# The volume per atom and density of selected crystals that contain silicon, as calculated

What follows is a table of volume per atom and density for 9 crystals that contain silicon, computed with VASP at the PBE level. The mean atomic mass listed here follows from the formula and is therefore independent of the calculations.

| crystal | volume per atom (Å³) | density (g/cm³) | mean atomic mass (u) |
|---|---|---|---|
| Si4C (P6/mmm) | 16.2 | 2.55 | 24.87 |
| Mg2Si3N3 (P3m1) | 13.1 | 2.78 | 21.86 |
| Si3N (P1) | 14.4 | 2.83 | 24.57 |
| Si2O (Ama2) | 13.5 | 2.97 | 24.06 |
| SiAs3 (Pm-3n) | 18.8 | 5.59 | 63.21 |
| TiTa2Si3 (P4/mmm) | 23.9 | 5.73 | 82.34 |
| CoSi (R-3m) | 11.1 | 6.50 | 43.51 |
| SiTe3 (Cu3Au type) | 26.1 | 6.53 | 102.72 |
| Mo5Si3 (I4/mcm) | 14.4 | 8.11 | 70.50 |

The volume per atom ranges from 11.1 Å³ for CoSi up to 26.1 Å³ for SiTe3. In general, the volume per atom follows the mean atomic mass: where the mean atomic mass is higher, the volume per atom is usually larger too. Set against Si3N, CoSi breaks the pattern: with 43.51 u its mean atomic mass is higher than the 24.57 u of Si3N, but with 11.1 Å³ its volume per atom is smaller than the 14.4 Å³ of Si3N.